Crystals of space group Pm-3m that contain boron: elastic constant C44 and shear modulus

The table lists elastic constant C44 and shear modulus for 6 crystals of space group Pm-3m that contain boron, calculated with r2SCAN+rVV10 in VASP.

```
crystal  C44 (GPa)  shear modulus (GPa)
LuB6            21                 65.4
LaRh3B          53                 69.3
Sc3PbB          65                 73.0
YB6             40                 87.0
HfRh3B          96                114.7
LaB6            96                139.3
```

Shear modulus ranges from 65.4 GPa for LuB6 to 139.3 GPa for LaB6. Where the elastic constant C44 is higher, the shear modulus is usually higher too. An exception: LaRh3B has a higher elastic constant C44 than YB6 (53 GPa against 40 GPa), while its shear modulus is lower (69.3 GPa against 87.0 GPa).